Using GPAW 26.7.0 and SCAN, the density of states near the Fermi level and Fermi velocity were calculated for 12 crystals of two elements, as listed in the table below. All calculations start from structures that had already been relaxed with PBE. Keep in mind that the mean atomic mass comes straight from the formula, not from the calculations.

```
crystal    structure  DOS within 0.2 eV of the Fermi level (states/eV per atom)  mean Fermi velocity (×10⁵ m/s)  mean atomic mass (u)
TaW2          I4/mmm                                                        0.4                             8.2                182.88
TaC        rock salt                                                        0.3                            10.1                 96.48
FeGe     zinc blende                                                        0.8                             5.7                 64.24
FePt       CsCl type                                                        1.1                             3.8                125.46
FeCo       CsCl type                                                        0.3                             6.7                 57.39
PbBi          P4/mmm                                                        0.5                            11.4                208.09
Al3Co         P4/mmm                                                        0.4                             6.4                 34.97
YGe             Cmcm                                                        0.5                             4.9                 80.77
WN       zinc blende                                                        0.9                             4.9                 98.92
TiCu            R-3m                                                        1.2                             3.4                 55.71
Ta2Mo           Fmmm                                                        0.9                             5.7                152.62
LaHg       CsCl type                                                        1.2                             3.5                169.75
```

In general, where the density of states near the Fermi level is higher, the Fermi velocity is lower, with some exceptions. PbBi and FeCo go against this: PbBi has a density of states near the Fermi level of 0.5 states/eV per atom and FeCo one of 0.3 states/eV per atom, but the Fermi velocity is 11.4 ×10⁵ m/s for PbBi and 6.7 ×10⁵ m/s for FeCo, so that of PbBi is higher.